Computed effective hole mass, formation energy and effective electron mass of crystals that contain boron

For 9 crystals that contain boron, PBE calculations in Quantum ESPRESSO yield the effective hole mass, formation energy and effective electron mass shown in the table.

```
crystal              hole mass (mₑ)  formation energy (eV/atom)  electron mass (mₑ)
Al3Ga2BN6 (P3m1)              0.680                      −0.856               0.288
Al2B4P5N (Cm)                 0.396                      −0.396               0.388
AlIn3B2N6 (P31m)              0.350                      −0.055               0.148
Al4GaInB2P8 (Pm)              0.295                      −0.338               0.361
Al2GaB2N5 (R3m)               0.664                      −0.774               0.416
Ba3Mg2HgB3O9F3 (R3)           2.761                      −2.703               0.787
YAl2BN4 (P3m1)                0.693                      −0.845               0.379
AlGaBP3 (C222_1)              0.313                      −0.370               0.346
BN (wurtzite)                 0.694                      −1.193               0.420
```

The formation energy and the effective hole mass mostly move in opposite directions across the table. The trend fails for AlIn3B2N6 against Al4GaInB2P8: AlIn3B2N6 leads in formation energy (−0.055 eV/atom against −0.338 eV/atom), but its effective hole mass is larger (0.350 mₑ against 0.295 mₑ).